## Calculated ionisation energy, electron affinity and band gap for films with (11-20) faces

Here we have 11 films with (11-20) faces, and for each of them the ionisation energy, electron affinity and band gap as calculated with PBEsol. The calculations were run in SIESTA 5.4.2. The crystal structures were relaxed beforehand with PBE.

| crystal | crystal structure | film | ionisation energy (eV) | electron affinity (eV) | band gap (eV) |
|---|---|---|---|---|---|
| BeTe(11-20) | wurtzite | 16.0 Å | 5.4 | 3.01 | 2.351 |
| MgZnO2(11-20) | R3m | 6.5 Å | 5.4 | 3.27 | 2.100 |
| CsKPtBr3Cl3(11-20) | R3m | 11.2 Å | 6.5 | 4.99 | 1.500 |
| Ga3AlAs4(11-20) | P3m1 | 8.1 Å | 5.2 | 3.77 | 1.453 |
| CdSnS3(11-20) | R-3 | 9.9 Å | 6.3 | 5.15 | 1.189 |
| Rb2LiFeF6(11-20) | P-3m1 | 12.1 Å | 5.7 | 4.81 | 0.930 |
| CaZn2Sb2(11-20) | P-3m1 | 6.7 Å | 4.0 | 3.18 | 0.816 |
| GeSn2Te2Se(11-20) | P3m1 | 8.7 Å | 4.7 | 3.98 | 0.768 |
| SiSnC2(11-20) | P3m1 | 6.7 Å | 5.0 | 4.27 | 0.724 |
| LiBC(11-20) | P6_3/mmc | 4.1 Å | 3.7 | 3.53 | 0.218 |
| Ge3C(11-20) | P6_3mc | 9.1 Å | 4.3 | 4.12 | 0.184 |

No crystal in the table exceeds BeTe(11-20) in band gap, which reaches 2.351 eV there, and none falls below Ge3C(11-20), at 0.184 eV. The ionisation energy and the band gap tend to move together. A higher ionisation energy usually comes with a larger band gap, but not in every case. The tendency does not always hold. For CdSnS3(11-20) the ionisation energy is 6.3 eV, for BeTe(11-20) it is 5.4 eV. The band gap of CdSnS3(11-20) is 1.189 eV, which is smaller than the 2.351 eV of BeTe(11-20). Averaged over the 3 crystals that contain carbon, the band gap comes to 0.375 eV. For the remaining crystals the mean is 1.388 eV.